# Comparing sheets that contain tungsten by minimum direct gap, ionisation energy and electron affinity

The table below lists the minimum direct gap, ionisation energy and electron affinity of 7 sheets that contain tungsten, all calculated with LDA in GPAW 26.7.0. These calculations start from structures that had already been relaxed with rev-vdW-DF2.

```
crystal                           form  minimum direct gap (eV)  ionisation energy (eV)  electron affinity (eV)
WO2              turned 180°, O over W                    1.661                    6.53                   5.335
WMoS4                         2 layers                    1.627                    5.66                   4.452
WS2                           3 layers                    1.806                    5.46                   4.291
WSe2                          5 layers                    1.528                    5.14                   4.113
WMoTe4                        3 layers                    0.921                    4.99                   4.111
WTe2     turned 180°, Te over a hollow                    1.075                    4.97                   3.891
WTeSe                         2 layers                    1.137                    4.91                   3.790
```

There is a rough trend that the minimum direct gap is larger where the electron affinity is larger. WMoTe4 and WTeSe do not follow this. The electron affinity of WMoTe4 is larger (4.111 eV versus 3.790 eV), but its minimum direct gap of 0.921 eV is smaller than the 1.137 eV of WTeSe. The 3 crystals that contain tellurium have a mean minimum direct gap of 1.044 eV, the others one of 1.655 eV.